# Elastic constant C33, Poisson's ratio and lattice parameter a across crystals of space group R32 that contain oxygen

The table below lists the elastic constant C33, Poisson's ratio and lattice parameter a of 12 crystals of space group R32 that contain oxygen. All values were calculated with MACE-MPA-0+D3(BJ) in MACE.

```
crystal    C33 (GPa)  Poisson's ratio   a (Å)
YInO3          179.6            0.334  5.6630
MgSiO3         438.5            0.257  4.8651
MgGeO3         328.3            0.261  5.0334
ScInO3         229.7            0.316  5.4263
LuScO3         231.9            0.290  5.4670
SrTi2B2O7      126.2            0.418  4.9909
ScGaO3         270.2            0.312  5.1606
YScO3          198.6            0.300  5.5784
YGaO3          218.5            0.333  5.4375
AlInO3         283.3            0.300  5.1992
ScAlO3         301.4            0.281  5.0686
YAlO3          238.1            0.311  5.3536
```

The Poisson's ratio ranges from 0.257 for MgSiO3 to 0.418 for SrTi2B2O7. Where the Poisson's ratio is higher, the elastic constant C33 is mostly lower. The tendency does not hold for ScGaO3 and YScO3: ScGaO3 has the higher Poisson's ratio, 0.312 against 0.300, but a higher elastic constant C33, 270.2 GPa against 198.6 GPa.